Distance to the site's neighbours, maximum gap near the Fermi level and change in volume per atom of point defects in crystals that contain germanium

Using LDA in GPAW, the distance to the site's neighbours, maximum gap near the Fermi level and change in volume per atom were calculated for 9 point defects in crystals that contain germanium, and the results are tabulated below.

| crystal | crystal structure | defect | mean distance to neighbours (Å) | max. gap near the Fermi level (eV) | change in volume (%) |
|---|---|---|---|---|---|
| MgZnGe2O6 | R3 | Al-doped, cell of 40 atoms | 1.902 | 3.3 | -0.594 |
| SrLi2GeS4 | I-42m | Al-doped, +0.8% biaxial strain in the (001) plane, cell of 32 atoms | 2.232 | 2.0 | -0.510 |
| Si3Ge | P3m1 | Mg-doped, cell of 36 atoms | 2.548 | 0.2 | 1.312 |
| Si7Ge | P-43m | Sn-doped, cell of 32 atoms | 2.517 | 0.2 | 1.389 |
| Si4Ge5Sn | Cm | Ga-doped, cell of 30 atoms | 2.415 | 0.3 | 0.384 |
| SiGe | wurtzite | Al-doped, cell of 36 atoms | 2.429 | 0.3 | 0.493 |
| NaGe3P3 | Pmc2_1 | Ca-doped, cell of 28 atoms | 2.930 | 0.7 | -0.379 |
| Ge3N4 | I-43d | 8.33% In | 2.057 | 1.7 | 3.057 |
| Si5GeN8 | Pm | S-doped, cell of 42 atoms | 2.102 | 3.6 | 3.349 |

As a tendency, a larger distance to the site's neighbours goes with a smaller maximum gap near the Fermi level. For Ca-doped NaGe3P3 and Sn-doped Si7Ge the order is different: Ca-doped NaGe3P3 has the larger distance to the site's neighbours (2.930 Å versus 2.517 Å), while its maximum gap near the Fermi level (0.7 eV) is larger than that of Sn-doped Si7Ge (0.2 eV).